## Young's modulus, longitudinal speed of sound and elastic constant C11 of crystals that contain sulfur

Using PET-MAD-S 1.6 as implemented in UPET 0.3.1, we obtain the Young's modulus, longitudinal speed of sound and elastic constant C11 of 10 crystals that contain sulfur, shown in the table.

```
crystal      structure  Young's modulus (GPa)  longitudinal speed of sound (km/s)  C11 (GPa)
BaNa4S2Cl2      P4/mmm                   23.9                                 3.9         38
Cd5HgTe3S3        P3m1                   33.2                                 3.3         65
MgHgS2            P3m1                   44.8                                 4.0         79
Cd5TeS4            R3m                   42.0                                 3.9         81
Zn2CdHg3S6        P3m1                   49.1                                 3.7         81
Mg3Zn3Se2S4       P3m1                   63.8                                 5.2         96
CuSbS2            P3m1                   65.4                                 4.5        107
Ge4SeS7            R3m                   80.1                                 4.9        108
GaInS3        P6_3/mmc                   77.3                                 5.2        114
OsS2              Pa-3                  323.6                                 6.2        443
```

Crystals with a higher longitudinal speed of sound tend to have a higher elastic constant C11 as well, although the trend is not strict. Compared with Zn2CdHg3S6, BaNa4S2Cl2 has a higher longitudinal speed of sound (3.9 km/s against 3.7 km/s) but a lower elastic constant C11 (38 GPa against 81 GPa), contrary to the trend.